Minimum direct gaps of crystals that contain tellurium

Below you'll find 10 crystals that contain tellurium with their minimum direct gaps. These are calculated values. The method was rVV10, run in VASP 6.6.1. Unlike the other columns, the mean atomic mass is fixed by the formula.

| crystal | mean atomic mass (u) | minimum direct gap (eV) |
|---|---|---|
| TeH4CN2 (P2_12_12) | 21 | 1.8 |
| Te2C (Pa-3) | 89 | 1.2 |
| Hg2TeO3 (Pma2) | 96 | 2.2 |
| Sc2GeTe4 (R-3m) | 96 | 1.0 |
| Sc2SnTe4 (R-3m) | 103 | 0.8 |
| Sc2PbTe4 (R-3m) | 115 | 1.0 |
| W2TeSe3 (Imm2) | 122 | 0.9 |
| WTeSe (Cm) | 130 | 0.9 |
| ZnPbTe2 (P6_3mc) | 132 | 1.0 |
| Bi2Te3 (R-3m) | 160 | 0.2 |

Hg2TeO3 has the largest minimum direct gap in the table, at 2.2 eV. Bi2Te3 has the smallest, at 0.2 eV. Crystals with a larger minimum direct gap mostly have a lower mean atomic mass. It is a tendency, not a strict rule.

Compare ZnPbTe2 with Sc2SnTe4. ZnPbTe2 has the larger minimum direct gap of the two, 1.0 eV against 0.8 eV. Its mean atomic mass is still higher, 132 u against 103 u. Only one element changes along Sc2GeTe4 1.0 eV, Sc2SnTe4 0.8 eV, Sc2PbTe4 1.0 eV, going down a group. The minimum direct gap doesn't rise or fall all the way.